## Crystals of space group P3m1 that contain nitrogen compared by effective hole mass, lattice parameter a and minimum direct gap

For 6 crystals of space group P3m1 that contain nitrogen, the effective hole mass, lattice parameter a and minimum direct gap were calculated in SIESTA at the LDA level and are listed below.

```
crystal     hole mass (mₑ)  a (Å)  minimum direct gap (eV)
In3BN4               0.154  3.312                     0.30
ScIn3N4              0.381  3.523                     0.75
Al2Ga3InN6           0.596  3.182                     1.10
Sc3Al2InN6           0.627  3.304                     1.91
Al5GaN6              0.752  3.100                     3.85
Al2InB3N6            1.133  2.884                     0.84
```

As a general tendency, a larger minimum direct gap goes with a larger effective hole mass in this table. Against the tendency, Sc3Al2InN6 shows a larger minimum direct gap than Al2InB3N6 (1.91 eV vs. 0.84 eV), while its effective hole mass is smaller (0.627 mₑ vs. 1.133 mₑ). Of all entries, Al5GaN6 has the largest minimum direct gap at 3.85 eV, while In3BN4 has the smallest at 0.30 eV.